The mean nearest-neighbour distance and band gap of crystals that contain titanium from calculations

We use Quantum ESPRESSO with PBE+U to calculate the mean nearest-neighbour distance and band gap of 11 crystals that contain titanium. The table shows the results. The column for mean atomic mass needs no calculation, since the formula alone determines it.

| crystal | structure | mean atomic mass (u) | mean nearest-neighbour distance (Å) | band gap (eV) |
|---|---|---|---|---|
| TiSnPb2O6 | Fm-3m | 68 | 2.1671 | 2.5 |
| CaTiO3 | cubic perovskite | 27 | 2.1041 | 2.3 |
| HfTiO4 | I-4m2 | 48 | 2.0086 | 2.5 |
| ZrTiO4 | P-4m2 | 34 | 2.0005 | 2.6 |
| NaTi2BiO6 | R3 | 42 | 1.9986 | 2.8 |
| BaSrTi2O6 | I4mm | 42 | 2.1178 | 2.2 |
| TiO2 | P3_121 | 27 | 1.8258 | 3.6 |
| HfTiSi2O8 | I-4m2 | 34 | 1.7120 | 2.7 |
| SrTi2PbO6 | P4mm | 49 | 2.0882 | 2.2 |
| ZrTiPb2O6 | P4mm | 65 | 2.0729 | 2.3 |
| Ba2ZrTiO6 | Fm-3m | 51 | 2.2025 | 2.5 |

Most crystals follow one pattern here: the larger the mean nearest-neighbour distance, the smaller the band gap. The trend breaks for Ba2ZrTiO6 and SrTi2PbO6. Although the mean nearest-neighbour distance of Ba2ZrTiO6 is larger (2.2025 Å, compared with 2.0882 Å for SrTi2PbO6), the band gap of Ba2ZrTiO6 is larger (2.5 eV, compared with 2.2 eV).